This table covers 12 crystals of space group R-3m. For each, it gives the electronic permittivity and entropy at 298 K. We calculated them with PBEsol in Quantum ESPRESSO 7.5.

| crystal | electronic relative permittivity | entropy at 298 K (J/(K·mol of atoms)) |
|---|---|---|
| ScInN2 | 9.05 | 20 |
| LiRhO2 | 7.48 | 17 |
| NaRhO2 | 6.81 | 18 |
| GaAlN2 | 6.37 | 15 |
| CuScO2 | 6.14 | 22 |
| NaInS2 | 6.04 | 32 |
| NaYS2 | 5.38 | 30 |
| NaScO2 | 3.85 | 18 |
| BaHgO2 | 3.67 | 35 |
| LaOF | 3.66 | 25 |
| CaCN2 | 3.46 | 18 |
| LiHF2 | 1.93 | 17 |

BaHgO2 has the highest entropy at 298 K in the table, 35 J/(K·mol of atoms). GaAlN2 has the lowest, 15 J/(K·mol of atoms). In this set, the entropy at 298 K does not follow the electronic permittivity in any clear way. The mean entropy at 298 K is 18 J/(K·mol of atoms) for the 3 crystals that contain nitrogen. It is 24 J/(K·mol of atoms) for the remaining ones.